Below are 7 crystals that contain zinc. Their minimum optical phonon frequency, elastic constant C11 and elastic constant C33 come from calculations with MACE-MPA-0 in MACE.

| crystal | structure | min. optical phonon at Γ (cm⁻¹) | C11 (GPa) | C33 (GPa) |
|---|---|---|---|---|
| ZnFeCo2 | P4/mmm | 174.7 | 243.95 | 216.62 |
| MgZnO2 | P3m1 | 128.2 | 194.38 | 173.98 |
| Hf2ZnCuO6 | R3 | 97.0 | 229.88 | 208.75 |
| Mn2Zn3Ni | P4/mmm | 57.2 | 181.57 | 127.02 |
| Zn5HgTeS5 | P3m1 | 18.4 | 84.55 | 115.28 |
| ScZnInC2 | P-4m2 | 17.8 | 135.31 | 186.58 |
| ZnCu2O3 | P-3m1 | -155.7 | 188.21 | 248.50 |

ZnFeCo2 has the highest minimum optical phonon frequency in the table, at 174.7 cm⁻¹. ZnCu2O3 has the lowest minimum optical phonon frequency, at -155.7 cm⁻¹. The elastic constant C11 and the minimum optical phonon frequency tend to rise together. A crystal with a higher elastic constant C11 usually has a higher minimum optical phonon frequency too. ZnCu2O3 and Zn5HgTeS5 go against this trend. The elastic constant C11 of ZnCu2O3 is higher (188.21 GPa against 84.55 GPa). But its minimum optical phonon frequency is lower (-155.7 cm⁻¹ against 18.4 cm⁻¹). A negative value in this table marks an imaginary phonon frequency. If one appears, the structure is not stable in this form.